### Table of crystals that contain magnesium with their elastic constant C44, shear modulus, Poisson's ratio and Fermi velocity

For 6 crystals that contain magnesium, the table gives the elastic constant C44, shear modulus, Poisson's ratio and Fermi velocity that PBEsol calculations in VASP yield.

```
crystal                C44 (GPa)  shear modulus (GPa)  Poisson's ratio  mean Fermi velocity (×10⁵ m/s)
MgNi2Ge (Heusler)          74.04                 45.3             0.36                             5.9
MgZnCu2 (Heusler)          78.56                 37.6             0.34                            12.3
MgFeO2 (P4/mmm)            17.11                 57.5             0.33                             3.9
MgNiAs (half-Heusler)      42.53                 42.5             0.32                             5.8
MgTi (CsCl type)           78.82                 34.4             0.30                             2.1
LiMgSb (half-Heusler)      30.11                 26.7             0.22                             5.8
```

The lowest Poisson's ratio belongs to LiMgSb (0.22), the highest Poisson's ratio to MgNi2Ge (0.36). Crystals with a higher shear modulus mostly have a higher Poisson's ratio as well. MgFeO2 runs against this tendency: its shear modulus is higher than that of MgNi2Ge (57.5 GPa against 45.3 GPa), yet its Poisson's ratio is lower (0.33 against 0.36).